**Calculation of change in volume per atom, substitution energy and distance to the site's neighbours for point defects in crystals that contain silicon**

For 14 point defects in crystals that contain silicon, the change in volume per atom, substitution energy and distance to the site's neighbours were calculated with SevenNet-l3i5 using SevenNet 0.13.0, and the values are given below.

| crystal | crystal structure | defect | change in volume (%) | substitution energy (eV) | mean distance to neighbours (Å) |
|---|---|---|---|---|---|
| Nb3Si | Pm-3n | Sb-doped, cell of 32 atoms | 1.63 | 0.50 | 2.94 |
| TiTaSi4 | F222 | Ge-doped, cell of 36 atoms | 0.38 | 0.29 | 2.88 |
| Ti3SiC2 | P6_3/mmc | In-doped, cell of 48 atoms | 1.51 | 0.98 | 2.82 |
| TiSi2 | Fddd | As-doped, +2.4% biaxial strain in the (001) plane, cell of 36 atoms | 0.21 | −0.05 | 2.75 |
| W2MoSi6 | C2/m | As-doped, cell of 45 atoms | 0.53 | 1.26 | 2.65 |
| Li2Si | R-3m | In-doped, cell of 24 atoms | 2.61 | 0.48 | 2.55 |
| CoSi2 | R-3m | Al-doped, −2.25% biaxial strain in the (111) plane, cell of 24 atoms | 2.79 | 2.63 | 2.48 |
| SrAlSi | P-6m2 | Ga-doped, cell of 24 atoms | −0.26 | −0.15 | 2.45 |
| Si5Ge2 | R3m | Ga-doped, cell of 42 atoms | 0.68 | 0.16 | 2.44 |
| CdCu2SiS4 | Pmn2_1 | Ge-doped, cell of 32 atoms | 1.04 | 0.89 | 2.27 |
| NbSiC2 | P3m1 | Zr-doped, cell of 36 atoms | 0.93 | −0.28 | 2.21 |
| SiSnC2 | P3m1 | Sb-doped, cell of 36 atoms | −0.04 | 0.30 | 2.09 |
| ZrSiC2 | R3m | N-doped, +3.6% biaxial strain in the (0001) plane, cell of 28 atoms | −0.88 | −3.36 | 1.83 |
| TiSiO4 | C2 | Ga-doped, cell of 36 atoms | 1.70 | 4.51 | 1.82 |

A tendency is seen for the substitution energy to rise with the change in volume per atom: a larger change in volume per atom mostly goes with a higher substitution energy. One exception is given by Zr-doped NbSiC2, whose change in volume per atom (0.93 %) is larger than that of Sb-doped SiSnC2 (−0.04 %) while its substitution energy (−0.28 eV) is lower than that of Sb-doped SiSnC2 (0.30 eV).

Neutral defects are considered throughout, with energies referred to the pure elements as the source and sink of the exchanged atoms.